## Maximum atomic spin moment and density of states near the Fermi level in point defects in crystals that contain cobalt, computed values

Using SIESTA with RPBE, maximum atomic spin moment and density of states near the Fermi level were calculated for 6 point defects in crystals that contain cobalt. The table gives the results. All calculations start from structures relaxed with PBE.

| crystal | crystal structure | defect | max. spin moment of an atom (μB) | DOS within 0.4 eV of the Fermi level (states/eV per atom) |
|---|---|---|---|---|
| CaCo2As2 | I4/mmm | Co vacancy, cell of 24 atoms | 0.7 | 0.67 |
| Co2Cu | I4/mmm | Cu vacancy, cell of 26 atoms | 1.7 | 1.01 |
| CoRh | R-3m | Co-on-Rh antisite, cell of 32 atoms | 1.9 | 1.33 |
| CoPtO2 | R-3m | 14.3% Fe, −2.25% biaxial strain in the (0001) plane | 0.9 | 0.38 |
| Fe3Co4Ni5 | Pmmm | 20% Ga | 2.7 | 0.88 |
| AlFeCo2 | P4/mmm | 12.5% Ge | 2.9 | 0.41 |

Between CoPtO2 with 14.3% Fe (0.38 states/eV per atom) and the Co-on-Rh antisite in CoRh (1.33 states/eV per atom) lies the whole spread of density of states near the Fermi level in this table. Here the density of states near the Fermi level gives no useful hint about the maximum atomic spin moment.